The table below lists the outward shift of the neighbours and maximum shift of a host atom of 10 point defects in crystals that contain selenium, all of which were calculated with PET-OMat-S in UPET 0.3.1.

| crystal | crystal structure | defect | mean outward shift of neighbours (Å) | max. shift of a host atom (Å) |
|---|---|---|---|---|
| NaGaSe2 | I4/mcm | Na-on-Ga antisite, cell of 32 atoms | 0.324 | 0.35 |
| Zn3Cd3SeS5 | P3m1 | Zn vacancy (next to 3 S and 1 Se), cell of 35 atoms | 0.075 | 0.17 |
| Co3Si2SeS | R3m | Si-on-S antisite, cell of 28 atoms | 0.029 | 0.15 |
| WSeS | – | Se vacancy (site 3 of 3), sheet, cell of 26 atoms | −0.013 | 0.08 |
| YHSe | P-6m2 | Se vacancy, cell of 23 atoms | −0.021 | 0.07 |
| Zn3TeSeS | P3m1 | Zn vacancy (next to 1 S and 3 Se), cell of 35 atoms | −0.041 | 0.16 |
| ZnCdSeS | Pmc2_1 | Zn vacancy, cell of 31 atoms | −0.077 | 0.28 |
| Sn3PbSe4 | Pm-3m | Se-on-Pb antisite, cell of 32 atoms | −0.097 | 0.10 |
| Cu3Ag2Se4 | P-43m | Ag vacancy (site 2 of 2), cell of 35 atoms | −0.261 | 0.27 |
| LaCuSeO | P4/nmm | Se vacancy, cell of 31 atoms | −0.369 | 0.94 |

We see no clear relation between the outward shift of the neighbours and the maximum shift of a host atom in this table. The outward shift of the neighbours ranges from −0.369 Å for the Se vacancy in LaCuSeO up to 0.324 Å for the Na-on-Ga antisite in NaGaSe2.